Data on crystals that contain silicon: band gaps

The band gaps of the 15 crystals that contain silicon in the following table are calculated values, obtained with PBE+D3(BJ) as implemented in VASP. The geometries were taken from an earlier relaxation with PBEsol. The mean atomic mass needs no calculation of the crystal and is obtained from the formula alone.

| crystal | structure | mean atomic mass (u) | band gap (eV) |
|---|---|---|---|
| Cd2SiGeN4 | P3m1 | 47.7 | 0.00 |
| Ge2SiN4 | R3m | 32.8 | 2.03 |
| SiO2 | P4_32_12 | 20.0 | 5.62 |
| SnSiO4 | C222_1 | 35.1 | 3.06 |
| MgZnSi2O6 | R3 | 24.2 | 4.64 |
| Si7C5 | P3m1 | 21.4 | 0.00 |
| BaSi | Cmcm | 82.7 | 0.00 |
| SiGeO4 | C2/m | 27.5 | 3.00 |
| LaSi | Pnma | 83.5 | 0.00 |
| La3Si7 | Cmmm | 61.3 | 0.00 |
| Si3GeO8 | P3 | 23.7 | 4.71 |
| SiGe3O8 | P2/m | 31.2 | 2.15 |
| SiGe2SnO8 | Imm2 | 35.0 | 1.77 |
| Si3N4 | P31c | 20.0 | 4.69 |
| SiO2 | P4_12_12 | 20.0 | 5.62 |

- For the 8 crystals that contain oxygen, the mean band gap comes to 3.82 eV, and for the others to 0.96 eV.
- There is a general tendency for the band gap to be smaller in crystals whose mean atomic mass is higher.
- The tendency does not hold for every pair. SnSiO4 has the higher mean atomic mass (35.1 u against 21.4 u for Si7C5), yet its band gap of 3.06 eV is larger than that of Si7C5, at 0.00 eV.

Calculations of this kind do not show whether all of these crystals can actually be made, and some of them exist only on paper.